The table lists 7 nickel vacancies. For each, it gives the density of states near the Fermi level and maximum atomic spin moment. The values were calculated with r2SCAN in the unnamed code. Before these calculations, the structures were relaxed with PBEsol.

| crystal | crystal structure | defect | DOS within 0.4 eV of the Fermi level (states/eV per atom) | max. spin moment of an atom (μB) |
|---|---|---|---|---|
| NiPt3 | Cu3Au type | Ni vacancy, cell of 31 atoms | 1.13 | 1.06 |
| CoNiPt2 | Cmmm | Ni vacancy, cell of 31 atoms | 0.86 | 2.21 |
| FeNi4Pd2Pt | Pmm2 | Ni vacancy (site 4 of 4), −0.5% biaxial strain in the (010) plane, cell of 31 atoms | 0.84 | 3.25 |
| FeNi | Fmmm | Ni vacancy (next to 6 Fe and 6 Ni), cell of 31 atoms | 0.73 | 2.98 |
| AlCoNiCu | I-4m2 | Ni vacancy, cell of 31 atoms | 0.63 | 1.58 |
| MnFe2Ni5 | C222 | Ni vacancy (site 1 of 4), cell of 31 atoms | 0.62 | 3.49 |
| MnFeNiPt | P4mm | Ni vacancy, cell of 31 atoms | 0.57 | 3.75 |

Maximum atomic spin moment and density of states near the Fermi level tended to move in opposite directions. A larger maximum atomic spin moment usually came with a lower density of states near the Fermi level. The tendency failed for the Ni vacancy in FeNi4Pd2Pt and the Ni vacancy in AlCoNiCu. The Ni vacancy in FeNi4Pd2Pt had a larger maximum atomic spin moment (3.25 μB against 1.58 μB). But its density of states near the Fermi level of 0.84 states/eV per atom was higher than the 0.63 states/eV per atom of the Ni vacancy in AlCoNiCu. The 4 crystals that contain platinum had a mean density of states near the Fermi level of 0.85 states/eV per atom. The others averaged 0.66 states/eV per atom.